# Table of maximum atomic spin moment and gap between filled and empty levels for point defects in crystals that contain antimony

For 6 point defects in crystals that contain antimony, the maximum atomic spin moment and gap between filled and empty levels were calculated with PBE+D3(BJ), using CP2K 2026.2, and are given in the following table. Structural relaxation preceded the calculations and was carried out with PBE.

| crystal | crystal structure | defect | max. spin moment of an atom (μB) | gap between filled and empty levels (eV) |
|---|---|---|---|---|
| Al4InSb5 | R3m | Al vacancy (site 2 of 4), cell of 29 atoms | 0.247 | 0.000 |
| AlInSbAs | R3m | Al-on-Sb antisite, cell of 28 atoms | 0.000 | 0.000 |
| CsSbS2 | P2_1/c | 6.25% Cl | 0.782 | 0.641 |
| B3SbP2 | P3m1 | P vacancy (site 1 of 2), cell of 23 atoms | 0.838 | 0.438 |
| GaAlSb2 | R3m | Ga-on-Sb antisite (next to 3 Al and 1 Ga), cell of 28 atoms | 0.000 | 0.000 |
| Li3SbTe4 | P-43m | Te-on-Sb antisite, cell of 32 atoms | 0.245 | 0.123 |

The maximum atomic spin moment and the gap between filled and empty levels tend to rise together across the table. The tendency does not hold for the Al vacancy in Al4InSb5 and the Te-on-Sb antisite in Li3SbTe4. With a maximum atomic spin moment of 0.247 μB, the Al vacancy in Al4InSb5 exceeds the Te-on-Sb antisite in Li3SbTe4 (0.245 μB), but the gap between filled and empty levels of the Al vacancy in Al4InSb5, 0.000 eV, is smaller than that of the Te-on-Sb antisite in Li3SbTe4, 0.123 eV.